Calculations with PBE in VASP 6.6.1 gave the band gap and refractive index of 16 crystals of three elements, which are collected in this table.

| crystal | structure | band gap (eV) | long-wavelength refractive index |
|---|---|---|---|
| NbCu3Se4 | P-43m | 1.37 | 2.686 |
| ScGaN2 | Pmmn | 1.49 | 3.042 |
| TiSnO4 | Cmmm | 1.61 | 2.420 |
| AlGa2P3 | Cmc2_1 | 1.62 | 3.092 |
| CsAuSe | Cmcm | 1.67 | 2.076 |
| CsCu3S2 | P-3m1 | 1.76 | 2.170 |
| Mg4PBr5 | P-62m | 1.88 | 1.944 |
| Ba2SnO4 | Pbam | 1.98 | 2.088 |
| KH2N | P2_1/m | 2.08 | 1.627 |
| CaPtF6 | R-3 | 2.51 | 1.559 |
| MgZnS2 | P-4m2 | 2.55 | 2.212 |
| Be4SeS3 | P-43m | 2.66 | 2.336 |
| Li6WO6 | R-3 | 3.32 | 1.913 |
| NaLi3O2 | Pn-3m | 3.75 | 1.729 |
| Li4ICl3 | Pm-3m | 5.26 | 1.792 |
| CsClO3 | R3m | 5.39 | 1.541 |

Where the refractive index was higher, the band gap was usually smaller. Be4SeS3 and Mg4PBr5 went against this. With a refractive index of 2.336, Be4SeS3 exceeded Mg4PBr5, at 1.944, yet the band gap of Be4SeS3 was 2.66 eV and thus larger than the 1.88 eV of Mg4PBr5. The values for MgZnS2 and CsAuSe did not follow the tendency either. The refractive index was 2.212 for MgZnS2 and 2.076 for CsAuSe, so it was higher for MgZnS2, and yet the band gap of MgZnS2, at 2.55 eV, was larger than the 1.67 eV of CsAuSe. For CaPtF6 the refractive index was 1.559 and the band gap 2.51 eV. For CsClO3 the refractive index was almost the same, 1.541, while the band gap was clearly different, 5.39 eV. The highest refractive index in the table, 3.092, was found for AlGa2P3. The lowest, 1.541, was found for CsClO3.